## Crystals that contain silicon: calculated net spin moment per atom and density of states near the Fermi level

We calculated the net spin moment per atom and density of states near the Fermi level for 7 crystals that contain silicon and collected the results in the table below. The method was LDA, and the program was VASP. The mean atomic mass depended only on the formula, so it was not part of the calculated results.

| crystal | structure | mean atomic mass (u) | net moment per atom (μB) | DOS within 0.2 eV of the Fermi level (states/eV per atom) |
|---|---|---|---|---|
| Fe2Ni2Pt5Si | P4/mmm | 123 | 0.8 | 1.135 |
| FeNiPt2Si2 | R-3m | 93 | 0.5 | 0.587 |
| MnSiSb2 | P3m1 | 82 | 0.8 | 0.579 |
| CoPdRu2Si2 | P-6m2 | 71 | 0.0 | 1.019 |
| CrWSiN | Pmm2 | 69 | 0.0 | 0.550 |
| Co2Si | antifluorite | 49 | 0.1 | 1.394 |
| FeSi | rock salt | 42 | 0.0 | 0.783 |

In this set of crystals, the net spin moment per atom told us little about the density of states near the Fermi level. We saw no clear pattern between them. Of all the crystals, Co2Si had the highest density of states near the Fermi level (1.394 states/eV per atom), while CrWSiN had the lowest (0.550 states/eV per atom).